## Shear modulus and static permittivity for a set of crystals that contain yttrium

The table lists the shear modulus and static permittivity of 13 crystals that contain yttrium. All values were calculated with PBE in the unnamed plane-wave code.

| crystal | structure | shear modulus (GPa) | static relative permittivity |
|---|---|---|---|
| Y2Sc3GaN6 | R3 | 49.9 | 25.4 |
| Y2AlGa2InN6 | P1 | 55.2 | 13.2 |
| Y2ScInN4 | R-3m | 98.7 | 58.7 |
| Y2ScGaN4 | R-3m | 71.2 | 64.7 |
| YSc3InN5 | R3m | 117.9 | 60.3 |
| YAlGaN3 | Cc | 66.3 | 13.5 |
| YGaInN3 | Cc | 47.7 | 13.3 |
| Y2Sc3AlN6 | C2 | 107.7 | 52.4 |
| YSc2InN4 | R3m | 107.7 | 56.0 |
| YSc3Al2N6 | C2 | 101.0 | 45.0 |
| KYS2 | R-3m | 27.8 | 12.4 |
| YSc2GaN4 | R3m | 86.4 | 59.0 |
| Y2Sc3InN6 | C2/m | 114.9 | 62.3 |

The shear modulus is highest for YSc3InN5, at 117.9 GPa, and lowest for KYS2, at 27.8 GPa. A trend links the two properties. When the shear modulus is higher, the static permittivity is usually higher as well. An exception is Y2Sc3AlN6. Its shear modulus of 107.7 GPa is higher than the 71.2 GPa of Y2ScGaN4. Its static permittivity of 52.4 is lower than the 64.7 of Y2ScGaN4. The mean shear modulus is 95.0 GPa among the 9 crystals that contain scandium and 49.2 GPa among the remaining ones.